Calculated ionisation energy and minimum direct gap of films that contain tin

Below are 8 films that contain tin with their ionisation energy and minimum direct gap. All values were calculated with r2SCAN+D3(BJ) using VASP 6.6.1. All geometries were relaxed with PBEsol first, and the values here were calculated on those.

| crystal | crystal structure | film | ionisation energy (eV) | minimum direct gap (eV) |
|---|---|---|---|---|
| NaSnN(11-20) | P6_3mc | 8.3 Å | 3.55 | 0.742 |
| Ba2SnO4(001) | I4/mmm | 19.9 Å | 3.91 | 3.134 |
| SiGeSn2(11-20) | R3m | 8.6 Å, H-capped | 4.66 | 1.348 |
| SiGeSn(001) | C2/m | 16.0 Å, H-capped | 4.70 | 0.900 |
| MgSnN2(11-20) | R3m | 3.4 Å | 5.56 | 1.587 |
| SnS2(110) | I-42d | 12.2 Å | 6.76 | 1.895 |
| Sn3PbO8(010) | Cmmm | 10.3 Å | 7.49 | 0.593 |
| SnSiO4(010) | Cmmm | 12.9 Å | 7.59 | 2.135 |

The largest minimum direct gap in the table belongs to Ba2SnO4(001), at 3.134 eV, and the smallest minimum direct gap belongs to Sn3PbO8(010), at 0.593 eV. Knowing the ionisation energy of a crystal here doesn't tell you much about its minimum direct gap. The ionisation energy hardly tells Sn3PbO8(010) and SnSiO4(010) apart (7.49 eV against 7.59 eV). The minimum direct gap does, with 0.593 eV against 2.135 eV.